This table gathers calculated density and volume per atom for 10 crystals of space group Imm2. The calculations were done in UPET with PET-OMat-S.

| crystal | density (g/cm³) | volume per atom (Å³) |
|---|---|---|
| Al3GaInP5 | 3.2 | 21.885 |
| Al2Ga2InP5 | 3.5 | 21.893 |
| SiGe3 | 4.5 | 22.867 |
| RbLaAs | 4.8 | 34.246 |
| CoNiIrSi6 | 6.4 | 13.881 |
| Fe3NiB4 | 7.0 | 7.958 |
| Fe3CoB4 | 7.1 | 7.930 |
| Co3Pd | 9.7 | 12.093 |
| TiVW2N2 | 11.5 | 11.916 |
| FeCoPt | 14.2 | 12.036 |

On the whole, the volume per atom goes down as the density goes up: where the density is higher, the volume per atom tends to be smaller. The tendency does not hold everywhere. Compare RbLaAs and Al3GaInP5: the density is 4.8 g/cm³ for RbLaAs and 3.2 g/cm³ for Al3GaInP5, while the volume per atom is 34.246 Å³ for RbLaAs and 21.885 Å³ for Al3GaInP5, so the volume per atom of RbLaAs is larger. It may seem odd that RbLaAs is denser than Al3GaInP5 while taking up more room per atom. The explanation is the mean atomic mass, which is 99.8 u for RbLaAs and 42.0 u for Al3GaInP5. Because density is this mass divided by the volume per atom, the heavier atoms decide the comparison. RbLaAs has the largest volume per atom here, 34.246 Å³, while Fe3CoB4 has the smallest volume per atom, 7.930 Å³.

Not every crystal in this set is necessarily one that can be made. Calculations like these do not settle that question, and some of the entries exist only on paper.